This table gives calculated density and volume per atom for 7 crystals that contain gallium. The method is PBE, and the program is VASP 6.6.1. Mean atomic masses are given by the formula of each crystal and are not results of the calculations.

```
crystal            mean atomic mass (u)  density (g/cm³)  volume per atom (Å³)
GaB3 (P4/mmm)                      25.5              4.8                  8.83
Ga2SnO4 (I-42m)                    46.0              4.8                 15.84
Ga2GeSe3 (P-4m2)                   74.8              5.0                 24.83
GaIn3SbN (P4/mmm)                  91.7              6.0                 25.17
GaTl (rock salt)                  137.1              8.4                 26.96
Ga3Sb2As (P6_3mc)                  87.9              5.2                 27.94
GaTl2 (P6/mmm)                    159.5              9.3                 28.48
```

The density and the mean atomic mass tend to rise together: a higher density usually comes with a higher mean atomic mass.